The 10 crystals of two elements in the following table were each treated with revPBE in SIESTA, and the table shows the calculated volume per atom, density and basal-plane product of resistivity and mean free path.

| crystal | volume per atom (Å³) | density (g/cm³) | basal-plane product of resistivity and mean free path (×10⁻¹⁶ Ω m²) |
|---|---|---|---|
| LiMg (P4/mmm) | 20.8 | 1.246 | 10.037 |
| Ca2N (R-3m) | 24.3 | 2.148 | 22.487 |
| LiAs (P4/mmm) | 17.1 | 3.965 | 6.800 |
| AlCu (R-3m) | 14.0 | 5.369 | 6.962 |
| LiBi (P4/mmm) | 24.9 | 7.197 | 8.815 |
| MoGe (WC type) | 16.4 | 8.517 | 25.787 |
| MoC (WC type) | 10.5 | 8.534 | 15.714 |
| NiMo (P4/mmm) | 13.4 | 9.584 | 5.031 |
| WC (WC type) | 10.6 | 15.294 | 26.392 |
| CuIr (P4/mmm) | 13.7 | 15.504 | 3.988 |

WC has the largest basal-plane product of resistivity and mean free path in the table, at 26.392 ×10⁻¹⁶ Ω m², whereas the smallest basal-plane product of resistivity and mean free path belongs to CuIr, at 3.988 ×10⁻¹⁶ Ω m². The density and the basal-plane product of resistivity and mean free path do not appear to be related in any clear way for these crystals. The density hardly distinguishes MoGe from MoC, with 8.517 g/cm³ against 8.534 g/cm³. The basal-plane product of resistivity and mean free path, by contrast, is 25.787 ×10⁻¹⁶ Ω m² for MoGe and 15.714 ×10⁻¹⁶ Ω m² for MoC.